Table of effective electron mass and effective hole mass for crystals of three elements

This table gathers calculated effective electron mass and effective hole mass for 10 crystals of three elements. The calculations were done in ABINIT with LDA. The calculations start from structures that had already been relaxed with PBE. The column with the mean atomic mass needs no calculation, since the formula fixes it.

```json
[
  {"crystal": "SrZn2N2", "structure": "P-3m1", "electron mass (mₑ)": 0.071, "hole mass (mₑ)": 0.178, "mean atomic mass (u)": 49},
  {"crystal": "CaZn2N2", "structure": "P-3m1", "electron mass (mₑ)": 0.105, "hole mass (mₑ)": 0.244, "mean atomic mass (u)": 40},
  {"crystal": "ScGaN2", "structure": "P3m1", "electron mass (mₑ)": 0.211, "hole mass (mₑ)": 2.533, "mean atomic mass (u)": 36},
  {"crystal": "MgTlH3", "structure": "cubic perovskite", "electron mass (mₑ)": 0.240, "hole mass (mₑ)": 0.384, "mean atomic mass (u)": 46},
  {"crystal": "Sc3InN4", "structure": "Cmmm", "electron mass (mₑ)": 0.286, "hole mass (mₑ)": 0.421, "mean atomic mass (u)": 38},
  {"crystal": "GaBP2", "structure": "R3m", "electron mass (mₑ)": 0.319, "hole mass (mₑ)": 0.256, "mean atomic mass (u)": 36},
  {"crystal": "HfGeO4", "structure": "Cmmm", "electron mass (mₑ)": 0.324, "hole mass (mₑ)": 1.716, "mean atomic mass (u)": 53},
  {"crystal": "RbBiO2", "structure": "R-3m", "electron mass (mₑ)": 0.334, "hole mass (mₑ)": 1.848, "mean atomic mass (u)": 82},
  {"crystal": "Si5SnC6", "structure": "P31m", "electron mass (mₑ)": 0.394, "hole mass (mₑ)": 0.664, "mean atomic mass (u)": 28},
  {"crystal": "WSO6", "structure": "R-3", "electron mass (mₑ)": 1.031, "hole mass (mₑ)": 2.785, "mean atomic mass (u)": 39}
]
```

Of the crystals in the table, WSO6 has the largest effective hole mass, at 2.785 mₑ, and SrZn2N2 has the smallest effective hole mass, at 0.178 mₑ. On the whole, the effective hole mass goes up with the effective electron mass: where the effective electron mass is larger, the effective hole mass tends to be larger too. The tendency does not hold everywhere. Compare GaBP2 and ScGaN2: the effective electron mass is 0.319 mₑ for GaBP2 and 0.211 mₑ for ScGaN2, while the effective hole mass is 0.256 mₑ for GaBP2 and 2.533 mₑ for ScGaN2, so the effective hole mass of GaBP2 is smaller.